## Gallium-doped crystals that contain selenium compared by distance to the site's neighbours and change in volume per atom

Calculations with r2SCAN+D3(BJ), run in the unnamed plane-wave code, provide the distance to the site's neighbours and change in volume per atom of the 11 gallium-doped crystals that contain selenium in the table below.

```
crystal      crystal structure                                                                defect  mean distance to neighbours (Å)  change in volume (%)
HfSn3SeS7                  R3m                                            Ga-doped, cell of 48 atoms                            2.511                −1.059
Bi2Se3                    R-3m                                            Ga-doped, cell of 35 atoms                            3.104                −0.057
MoSe2                 P6_3/mmc                                            Ga-doped, cell of 24 atoms                            2.567                 2.021
ZnCu2SiSe4              Pmn2_1                                            Ga-doped, cell of 32 atoms                            2.395                 0.687
TiPt2SnSe8                P3m1                                            Ga-doped, cell of 48 atoms                            2.595                −2.478
Zn4BeTe2Se3               Imm2                                            Ga-doped, cell of 30 atoms                            2.635                 1.316
Nb2Sn2SeS7                P3m1                                            Ga-doped, cell of 36 atoms                            2.525                 1.198
Cu2ZnSnSe4                 I-4                                            Ga-doped, cell of 32 atoms                            2.445                 2.343
Nb2PdSe2S4                C2/m                                            Ga-doped, cell of 45 atoms                            2.412                 0.619
ZnIn2Se4                   I-4  Ga-doped, +0.75% biaxial strain in the (001) plane, cell of 35 atoms                            2.449                 0.882
InSe                       R3m                                            Ga-doped, cell of 28 atoms                            2.613                −0.120
```

The change in volume per atom ranges from −2.478 % for Ga-doped TiPt2SnSe8 to 2.343 % for Ga-doped Cu2ZnSnSe4. We find no clear pattern between the change in volume per atom and the distance to the site's neighbours in these crystals. The mean change in volume per atom is 1.307 % among the 4 crystals that contain zinc, compared with 0.018 % among the others.